### Crystals of four elements: density, formation energy and mean nearest-neighbour distance

We ran PBE calculations in the unnamed code for 14 crystals of four elements. The table shows the resulting density, formation energy and mean nearest-neighbour distance. Note the difference: the mean atomic mass is not computed. It is fixed by the formula.

<table>
<tr><th>crystal</th><th>structure</th><th>mean atomic mass (u)</th><th>density (g/cm³)</th><th>formation energy (eV/atom)</th><th>mean nearest-neighbour distance (Å)</th></tr>
<tr><td>LaTi2AgO6</td><td>P4/mmm</td><td>43.9</td><td>6.08</td><td>-2.71</td><td>2.10</td></tr>
<tr><td>Ti2AlCuO6</td><td>R3</td><td>28.2</td><td>4.66</td><td>-2.54</td><td>1.91</td></tr>
<tr><td>ScTiIn2O6</td><td>I4/m</td><td>41.8</td><td>5.69</td><td>-2.17</td><td>2.05</td></tr>
<tr><td>BaCdBiF</td><td>P4/nmm</td><td>119.4</td><td>7.17</td><td>-1.74</td><td>2.88</td></tr>
<tr><td>YSc4AlN6</td><td>Cm</td><td>31.6</td><td>4.52</td><td>-1.64</td><td>2.19</td></tr>
<tr><td>SrLaPd4Ge4</td><td>P4/mmm</td><td>94.3</td><td>7.78</td><td>-0.77</td><td>2.71</td></tr>
<tr><td>HfTiNi2Sn2</td><td>Pmn2_1</td><td>96.9</td><td>8.75</td><td>-0.57</td><td>2.58</td></tr>
<tr><td>AlCuSiSe4</td><td>Ama2</td><td>62.1</td><td>4.29</td><td>-0.40</td><td>2.33</td></tr>
<tr><td>In4CdAs4Se</td><td>R3m</td><td>95.0</td><td>5.32</td><td>-0.31</td><td>2.66</td></tr>
<tr><td>ZrHf3In6Au6</td><td>I-42m</td><td>156.1</td><td>12.73</td><td>-0.27</td><td>3.03</td></tr>
<tr><td>GaIn2As2P</td><td>Imm2</td><td>80.0</td><td>5.03</td><td>-0.27</td><td>2.51</td></tr>
<tr><td>Cu2Ag2SO</td><td>Cmm2</td><td>65.1</td><td>5.66</td><td>-0.19</td><td>1.99</td></tr>
<tr><td>HfTa2Si3C6</td><td>P3m1</td><td>58.1</td><td>7.60</td><td>-0.03</td><td>1.97</td></tr>
<tr><td>LiAgB2C2</td><td>P-3m1</td><td>26.7</td><td>5.01</td><td>-0.01</td><td>1.92</td></tr>
</table>

Crystals with a larger mean nearest-neighbour distance tend to have a higher mean atomic mass as well. Compare YSc4AlN6 (mean nearest-neighbour distance 2.19 Å, mean atomic mass 31.6 u) with Cu2Ag2SO (mean nearest-neighbour distance 1.99 Å, mean atomic mass 65.1 u). YSc4AlN6 has the larger mean nearest-neighbour distance, yet the lower mean atomic mass. Ti2AlCuO6 has the smallest mean nearest-neighbour distance of all entries. ZrHf3In6Au6 has the largest mean nearest-neighbour distance.